In the table below, 10 crystals that contain scandium are listed together with their minimum optical phonon frequency and isotopically pure lattice thermal conductivity at 300 K, which were calculated with r2SCAN using VASP. The mean atomic mass is determined by the formula alone and does not come from the calculations.

| crystal | structure | min. optical phonon at Γ (cm⁻¹) | mean atomic mass (u) | lattice thermal conductivity at 300 K, single isotopes (W/(m K)) |
|---|---|---|---|---|
| CsScSe2 | R-3m | 61 | 84 | 2.8 |
| YScIn2N4 | P2/m | 112 | 52 | 8.5 |
| ScInN2 | I4_1/amd | 146 | 47 | 14.3 |
| YSc2InN4 | C2/m | 122 | 44 | 9.8 |
| Sc2GaInN4 | C2/m | 109 | 41 | 5.3 |
| LaSc3N4 | P-43m | 155 | 41 | 23.6 |
| Sc2AlInN4 | C2/m | 154 | 36 | 7.8 |
| ScAl2InN4 | P2/m | 156 | 34 | 14.6 |
| YScAl2N4 | P2/m | 118 | 30 | 8.7 |
| ScAl2N3 | Immm | 206 | 23 | 14.6 |

In this set, the isotopically pure lattice thermal conductivity at 300 K is highest for LaSc3N4 and lowest for CsScSe2, with values of 23.6 W/(m K) and 2.8 W/(m K). For most entries, a higher isotopically pure lattice thermal conductivity at 300 K is accompanied by a higher minimum optical phonon frequency. This does not hold for YSc2InN4 and Sc2AlInN4. The isotopically pure lattice thermal conductivity at 300 K of YSc2InN4 is higher (9.8 W/(m K) against 7.8 W/(m K)), but its minimum optical phonon frequency is lower (122 cm⁻¹ against 154 cm⁻¹).